### Computed elastic constant C13 and elastic constant C11 of selected crystals that contain selenium

We report calculated elastic constant C13 and elastic constant C11 for 8 crystals that contain selenium. Calculations used Stillinger-Weber in LAMMPS.

```
crystal       structure  C13 (GPa)  C11 (GPa)
ZnSe                R3m         42        100
Zn3Cd2Te3Se2        R3m         37         85
ZnCd4Te4Se        I-4m2         35         80
Cd5Te2SeS2          R3m         30         84
Hg2TeSe            P3m1         33         69
Zn6Cd2Se3S5        P3m1         54        125
Cd6SeS5           P-4m2         38        115
Zn6Te3SeS2        P-4m2         64        148
```

The highest elastic constant C13 is found for Zn6Te3SeS2, the lowest elastic constant C13 for Cd5Te2SeS2. The data show a general trend of elastic constant C11 rising with elastic constant C13. Compared with Cd6SeS5, ZnSe has a higher elastic constant C13 (42 GPa against 38 GPa), while its elastic constant C11 is lower (100 GPa against 115 GPa). Mean elastic constant C13: 46 GPa for the 5 crystals that contain zinc, 34 GPa for the rest.